We calculated the gap between filled and empty levels, distance to the site's neighbours and change in volume per atom of 7 iridium-doped crystals with r2SCAN+D3(BJ)-ATM, using the unnamed code. The table collects the results.

| crystal | crystal structure | defect | gap between filled and empty levels (eV) | mean distance to neighbours (Å) | change in volume (%) |
|---|---|---|---|---|---|
| InGaZnO4 | R3m | Ir-doped, cell of 28 atoms | 0.35 | 2.040 | 2.0 |
| Cu2ZnSnSe4 | I-4 | Ir-doped, cell of 40 atoms | 0.00 | 2.401 | 0.3 |
| ZnS | wurtzite | Ir-doped, cell of 36 atoms | 1.05 | 2.354 | 0.3 |
| AlAs | zinc blende | Ir-doped, cell of 54 atoms | 0.00 | 2.398 | -0.2 |
| Ta2O5 | C2/c | Ir-doped, cell of 28 atoms | 0.44 | 1.965 | -0.8 |
| SnO2 | P4_2/mnm | Ir-doped, cell of 24 atoms | 0.44 | 2.013 | -1.2 |
| In2S3 | R-3c | Ir-doped, cell of 30 atoms | 0.87 | 2.402 | -2.4 |

- The distance to the site's neighbours ranges from 1.965 Å for Ir-doped Ta2O5 up to 2.402 Å for Ir-doped In2S3.
- Sorting by distance to the site's neighbours does not bring the gap between filled and empty levels into any clear order.
- Mean distance to the site's neighbours: 2.006 Å for the 3 crystals that contain oxygen, 2.389 Å for all others.
- Same distance to the site's neighbours within a small margin, 2.398 Å for Ir-doped AlAs and 2.402 Å for Ir-doped In2S3, but a clear gap in gap between filled and empty levels: 0.00 eV and 0.87 eV.